Computed bulk modulus, lattice parameter a and lattice thermal conductivity at 300 K for crystals with the zinc-blende structure

This memo reports the bulk modulus, lattice parameter a and lattice thermal conductivity at 300 K of 16 crystals with the zinc-blende structure. All values were calculated with PET-OMAD-S using UPET.

| crystal | bulk modulus (GPa) | a (Å) | lattice thermal conductivity at 300 K (W/(m K)) |
|---|---|---|---|
| InSb | 49 | 6.5170 | 13.9 |
| BN | 364 | 3.6046 | 833.9 |
| BeO | 209 | 3.8024 | 389.5 |
| GaSb | 48 | 6.1100 | 28.2 |
| CdTe | 41 | 6.4961 | 6.9 |
| BeS | 93 | 4.8397 | 203.9 |
| CdSe | 51 | 6.0838 | 9.1 |
| AlN | 194 | 4.3788 | 309.6 |
| BP | 159 | 4.5189 | 448.6 |
| TiC | 163 | 4.6854 | 76.9 |
| SiGe | 77 | 5.5357 | 112.3 |
| AlAs | 67 | 5.6795 | 63.8 |
| BeTe | 58 | 5.6150 | 89.3 |
| SnC | 128 | 5.0333 | 137.1 |
| InAs | 54 | 6.0925 | 21.4 |
| HfC | 158 | 5.0001 | 32.8 |

The lattice thermal conductivity at 300 K ranges from 6.9 W/(m K) for CdTe to 833.9 W/(m K) for BN. The data indicate that lattice parameter a and lattice thermal conductivity at 300 K tend to move in opposite directions. A larger lattice parameter a is mostly accompanied by a lower lattice thermal conductivity at 300 K. The tendency is not followed by BeTe and HfC. Here BeTe has the larger lattice parameter a, 5.6150 Å compared with 5.0001 Å, while its lattice thermal conductivity at 300 K of 89.3 W/(m K) is higher than the value of 32.8 W/(m K) for HfC.